### Table of formation energy and band gap for crystals that contain yttrium

This table holds calculated formation energy and band gap for 8 crystals that contain yttrium. The method was PBEsol, run in SIESTA. Mean atomic mass depends only on the formula. It is not a result of the calculations.

| crystal | structure | formation energy (eV/atom) | band gap (eV) | mean atomic mass (u) |
|---|---|---|---|---|
| YGaIn2Te6 | P-6m2 | −0.31 | 0.000 | 115 |
| Y2Al3SiSn | Cm | −0.51 | 0.000 | 58 |
| YCuAsP | P4/nmm | −0.96 | 0.000 | 65 |
| Y2Sc2In3N7 | Imm2 | −1.23 | 1.151 | 51 |
| YSc5GaN7 | Cm | −2.00 | 0.199 | 34 |
| Y2Sc3N5 | C2/m | −2.18 | 0.000 | 38 |
| LaLuY2O6 | P3m1 | −3.64 | 3.852 | 59 |
| LaYSc2O6 | P-3m1 | −3.67 | 3.209 | 41 |

Crystals with a higher formation energy mostly have a smaller band gap. Check Y2Sc2In3N7 and Y2Sc3N5 for yourself. Y2Sc2In3N7 has the higher formation energy (−1.23 eV/atom, against −2.18 eV/atom for Y2Sc3N5), yet its band gap (1.151 eV) is larger than that of Y2Sc3N5 (0.000 eV).